Table of mean nearest-neighbour distance, surface energy and work function for a set of films that contain niobium

Using the unnamed code with PBE, we computed the mean nearest-neighbour distance, surface energy and work function for a set of 9 films that contain niobium, listed in the table that follows.

```
crystal         crystal structure    film  mean nearest-neighbour distance (Å)  surface energy (J/m²)  work function (eV)
HfNbCN(11-20)                 R3m   9.6 Å                                 2.15                   2.73                3.34
HfNbAlC(11-20)              P-3m1   6.4 Å                                 2.27                   2.36                3.36
Nb2CN(100)                   Imm2   7.5 Å                                 2.14                   2.67                3.95
NbSn2(010)                   Fddd   7.4 Å                                 2.84                   1.14                4.07
ZrNb2(010)                   Fmmm  14.8 Å                                 2.82                   1.73                4.28
Ta2NbGe6(001)                C222  13.6 Å                                 2.62                   1.73                4.38
NbReSi(10-10)               P-62m   6.0 Å                                 2.53                   2.70                4.44
Nb2VSn(010)                  Ama2   7.3 Å                                 2.57                   2.00                4.44
TaNb3AsP3(010)                 Cm   5.0 Å                                 2.47                   2.52                4.56
```

There is a general tendency for a higher surface energy to come with a smaller mean nearest-neighbour distance, with some exceptions. An exception to this trend shows up with NbReSi(10-10) and HfNbAlC(11-20). Although NbReSi(10-10) has the higher surface energy of the two (2.70 J/m² against 2.36 J/m²), its mean nearest-neighbour distance is larger, at 2.53 Å against 2.27 Å.